The table lists the density of states near the Fermi level and Fermi velocity of 12 crystals of two elements, as calculated with optB86b-vdW in VASP. The geometries used here come from a relaxation carried out beforehand with r2SCAN. The mean atomic mass follows from the chemical formula alone and is not a result of the calculations.

| crystal | structure | DOS within 0.2 eV of the Fermi level (states/eV per atom) | mean atomic mass (u) | mean Fermi velocity (×10⁵ m/s) |
|---|---|---|---|---|
| TaN | wurtzite | 0.22 | 97 | 2.848 |
| AgAu3 | Cu3Au type | 0.27 | 175 | 10.125 |
| MoB2 | P6/mmm | 0.50 | 39 | 6.365 |
| VRu | Imma | 0.94 | 76 | 3.541 |
| Y2C | R-3m | 0.93 | 63 | 2.127 |
| CoPt3 | Cu3Au type | 1.45 | 161 | 3.169 |
| CdO | rock salt | 0.23 | 64 | 2.271 |
| NiSi | Pmmn | 0.28 | 43 | 5.910 |
| TaRu | Imma | 0.66 | 141 | 4.086 |
| ScS | rock salt | 0.54 | 39 | 7.086 |
| WN | wurtzite | 0.71 | 99 | 3.537 |
| NbN | wurtzite | 0.29 | 53 | 3.197 |

No clear connection between the mean atomic mass and the density of states near the Fermi level can be seen among these crystals. Although the mean atomic mass of Y2C (63 u) is close to that of CdO (64 u), their density of states near the Fermi level differs clearly: 0.93 states/eV per atom against 0.23 states/eV per atom.